Here are calculated values for 15 crystals that contain nitrogen, covering density and volume per atom, obtained with PBE using VASP 6.6.1. The mean atomic mass does not depend on the calculations at all, as it is fixed by the formula.

```json
[
  {"crystal": "B4AsN3", "structure": "Cm", "mean atomic mass (u)": 20, "density (g/cm³)": 4.3, "volume per atom (Å³)": 7.78},
  {"crystal": "AlB3AsPN2", "structure": "Cm", "mean atomic mass (u)": 24, "density (g/cm³)": 2.6, "volume per atom (Å³)": 15.39},
  {"crystal": "Ga3AlN4", "structure": "Cm", "mean atomic mass (u)": 37, "density (g/cm³)": 5.3, "volume per atom (Å³)": 11.48},
  {"crystal": "YSc3Ga3N7", "structure": "I4mm", "mean atomic mass (u)": 38, "density (g/cm³)": 5.5, "volume per atom (Å³)": 11.44},
  {"crystal": "Nb3AlGa2N8", "structure": "Pm", "mean atomic mass (u)": 40, "density (g/cm³)": 4.7, "volume per atom (Å³)": 14.15},
  {"crystal": "Al2In3BN6", "structure": "Cm", "mean atomic mass (u)": 41, "density (g/cm³)": 5.5, "volume per atom (Å³)": 12.33},
  {"crystal": "TiNb2CN2", "structure": "P-6m2", "mean atomic mass (u)": 46, "density (g/cm³)": 7.0, "volume per atom (Å³)": 10.79},
  {"crystal": "TiNb2CN2", "structure": "I4mm", "mean atomic mass (u)": 46, "density (g/cm³)": 7.1, "volume per atom (Å³)": 10.62},
  {"crystal": "Fe3CoN", "structure": "R3m", "mean atomic mass (u)": 48, "density (g/cm³)": 7.4, "volume per atom (Å³)": 10.83},
  {"crystal": "LaScGaN3", "structure": "P3m1", "mean atomic mass (u)": 49, "density (g/cm³)": 6.2, "volume per atom (Å³)": 13.10},
  {"crystal": "AlGa5In2As6N2", "structure": "Cm", "mean atomic mass (u)": 68, "density (g/cm³)": 5.2, "volume per atom (Å³)": 21.44},
  {"crystal": "Hf3TiNb2N6", "structure": "C2/m", "mean atomic mass (u)": 71, "density (g/cm³)": 10.7, "volume per atom (Å³)": 11.08},
  {"crystal": "Ta5NbN6", "structure": "Cm", "mean atomic mass (u)": 90, "density (g/cm³)": 13.0, "volume per atom (Å³)": 11.55},
  {"crystal": "In3SbAsN", "structure": "Cm", "mean atomic mass (u)": 93, "density (g/cm³)": 5.9, "volume per atom (Å³)": 26.13},
  {"crystal": "Hf4WN5", "structure": "I4/mmm", "mean atomic mass (u)": 97, "density (g/cm³)": 14.1, "volume per atom (Å³)": 11.38}
]
```

The density spans from 2.6 g/cm³ for AlB3AsPN2 up to 14.1 g/cm³ for Hf4WN5. There is a general tendency for the density to be higher where the mean atomic mass is higher, with some exceptions.

The trend breaks for In3SbAsN relative to Fe3CoN, where a higher mean atomic mass (93 u rather than 48 u) comes with a density that is lower, namely 5.9 g/cm³ rather than 7.4 g/cm³. Although its atoms are heavier, In3SbAsN is the less dense of the two because they take up more room, with a volume per atom of 26.13 Å³ against 10.83 Å³ for Fe3CoN. Since density is mean atomic mass divided by volume per atom, the larger volume accounts for it. Taking only the 3 crystals that contain boron, the average density is 4.1 g/cm³, compared with 7.7 g/cm³ for those that do not.